The table lists 15 crystals of space group Pnnm with their volume per atom, band gap and lattice parameter c. Every value comes from my PBE calculations in the unnamed plane-wave code.

```
crystal   volume per atom (Å³)  band gap (eV)  c (Å)
FeSb2                   20.723           0.00   3.32
CrSb2                   23.706           0.00   3.46
Al2Sn                   23.916           0.00   2.99
SiGe2                   18.680           0.00   2.95
Ge2Sn                   24.272           0.00   3.14
FeAs2                   15.280           0.28   2.89
RuAs2                   17.161           0.45   3.01
RuP2                    14.712           0.49   2.90
OsAs2                   17.391           0.58   3.05
RuS2                    15.554           0.69   3.60
La4Te3N2                30.313           0.72   4.22
OsP2                    14.949           0.76   2.95
La4Se3N2                26.306           1.14   4.13
La4S3N2                 24.063           1.18   4.08
La4N2O3                 17.754           1.75   3.70
```

As far as I can see, lattice parameter c and volume per atom tend to rise together here. One case that goes against this is RuS2 and Al2Sn: RuS2 has the larger lattice parameter c of the two (3.60 Å against 2.99 Å), yet its volume per atom of 15.554 Å³ is smaller than the 23.916 Å³ of Al2Sn.

Going down the group, the lattice parameter c rises at every step: La4S3N2 4.08 Å, La4Se3N2 4.13 Å, La4Te3N2 4.22 Å. La4Te3N2 comes out on top in lattice parameter c at 4.22 Å, while FeAs2 sits at the bottom with 2.89 Å. As usual for PBE, the volumes are likely slightly larger than measured and the densities slightly too low.